### Mean nearest-neighbour distance, band gap and ionisation energy of films that contain oxygen

The table below lists the mean nearest-neighbour distance, band gap and ionisation energy of 10 films that contain oxygen, calculated with LDA in CP2K 2026.2.

```
crystal          crystal structure                    film  mean nearest-neighbour distance (Å)  band gap (eV)  ionisation energy (eV)
VAlO4(100)                   I-4m2                   5.5 Å                                1.750            0.6                    7.50
TiSiO4(100)                   Cmmm                  12.6 Å                                1.768            1.1                    7.89
Al2O3(100)                    C2/m                  11.5 Å                                1.772            4.6                    7.15
SnSiO4(100)                 Pmn2_1                   8.9 Å                                1.793            0.5                    6.68
ScZnAlO4(11-20)                R3m                   4.9 Å                                1.832            2.5                    6.10
ZnO(110)               zinc blende                   8.0 Å                                1.901            1.2                    6.26
ZnCdO2(11-20)                    –  8 Å, Cd at the surface                                1.965            0.7                    6.08
SnO2(001)                     Pbcn                   5.2 Å                                1.978            1.0                    7.75
Ag2O(111)                    Pn-3m                   5.4 Å                                2.036            0.7                    5.70
KScO2(11-20)                  R-3m                   9.6 Å                                2.156            2.8                    4.11
```

In most cases, a crystal with a higher ionisation energy has a smaller mean nearest-neighbour distance, though this should be read as a tendency rather than a strict rule. Looking closely, SnO2(001) and SnSiO4(100) do not fit the pattern. The ionisation energy is 7.75 eV for SnO2(001) and 6.68 eV for SnSiO4(100), while the mean nearest-neighbour distance is 1.978 Å for SnO2(001) and 1.793 Å for SnSiO4(100), so the mean nearest-neighbour distance of SnO2(001) is larger.